We list 8 crystals of three elements in the table below. Each row shows the volume per atom, elastic constant C11 and elastic constant C44 of one crystal. These values were computed with r2SCAN in GPAW.

| crystal | volume per atom (Å³) | C11 (GPa) | C44 (GPa) |
|---|---|---|---|
| ZnSiAs2 (I-42d) | 21.45 | 124.0 | 64.1 |
| AlGaCo (half-Heusler) | 14.77 | 195.0 | 51.4 |
| MgGeP2 (I-42d) | 22.11 | 112.5 | 50.4 |
| GaAgTe2 (P-4m2) | 30.53 | 74.5 | 23.3 |
| NaTiAs (P4/nmm) | 20.98 | 89.7 | 20.7 |
| Sn4Se3S (Pm-3m) | 26.44 | 139.0 | 19.1 |
| ZnCdTe2 (P3m1) | 31.63 | 67.5 | 15.3 |
| CsLiCl2 (P4/nmm) | 28.43 | 34.0 | 3.8 |

The highest elastic constant C11 belongs to AlGaCo. The lowest elastic constant C11 belongs to CsLiCl2. As a rule, a larger volume per atom goes with a lower elastic constant C11 in this table. Compare Sn4Se3S with NaTiAs. The volume per atom is larger for Sn4Se3S (26.44 Å³ against 20.98 Å³). The elastic constant C11 is higher for Sn4Se3S (139.0 GPa against 89.7 GPa). This runs against the tendency.